### Maximum atomic spin moment, change in volume per atom and distance to the site's neighbours across point defects in crystals that contain scandium, as calculated

The table below lists the maximum atomic spin moment, change in volume per atom and distance to the site's neighbours of 15 point defects in crystals that contain scandium, all calculated with PBEsol in VASP.

\begin{tabular}{lrrrrr}
\hline
crystal & crystal structure & defect & max. spin moment of an atom (μB) & change in volume (\%) & mean distance to neighbours (Å) \\
\hline
ScZrNi3Ru3 & P-4m2 & 16.7\% Fe & 1.87 & -1.1 & 2.6715 \\
La2ScAlO6 & R-3 & Ti-doped, cell of 40 atoms & 0.69 & -0.9 & 2.0093 \\
YSc3O6 & R3 & Ti-doped, cell of 40 atoms & 0.70 & -0.8 & 2.0549 \\
LuScTa2O8 & P2 & W-doped, cell of 24 atoms & 0.66 & -0.6 & 1.9840 \\
ScTa2AlO8 & Imm2 & W-doped, cell of 36 atoms & 0.72 & -0.4 & 1.9848 \\
LaScTa2O8 & Cm & N-doped, cell of 24 atoms & 0.46 & -0.3 & 2.0349 \\
ScNi3 & Cu3Au type & 8.33\% Co & 1.16 & 0.0 & 2.5824 \\
ScRuBi2O6 & R3 & Sn-doped, cell of 30 atoms & 1.03 & 0.1 & 2.4643 \\
YScGa4N6 & Cm & 8.33\% Zn & 0.11 & 0.2 & 2.0006 \\
ScTaO4 & Pc & 6.25\% N & 0.46 & 0.4 & 2.1871 \\
Y2Sc4O9 & R3 & 11.1\% N & 0.47 & 0.6 & 2.3535 \\
ScAl3O6 & R3 & Zr-doped, cell of 40 atoms & 0.47 & 0.9 & 2.1500 \\
Sc2ZnSnO6 & R3 & Bi-doped, cell of 40 atoms & 0.16 & 1.6 & 2.2470 \\
ScAl2InO6 & P-3m1 & Zn-doped, cell of 30 atoms & 0.10 & 1.7 & 2.0049 \\
ScGa2InO6 & P-3m1 & Cd-doped, cell of 30 atoms & 0.21 & 3.1 & 2.1367 \\
\hline
\end{tabular}

Of all the crystals listed, ScZrNi3Ru3 with 16.7% Fe has the largest maximum atomic spin moment (1.87 μB) and Zn-doped ScAl2InO6 the smallest maximum atomic spin moment (0.10 μB). Where the maximum atomic spin moment is larger, the change in volume per atom is usually smaller. One pair that goes against it is ScNi3 with 8.33% Co and Ti-doped La2ScAlO6. Although ScNi3 with 8.33% Co has the larger maximum atomic spin moment, 1.16 μB compared with 0.69 μB, its change in volume per atom of 0.0 % is larger than the −0.9 % of Ti-doped La2ScAlO6. A mean maximum atomic spin moment of 0.51 μB for the 12 crystals that contain oxygen stands against 1.05 μB for all the others.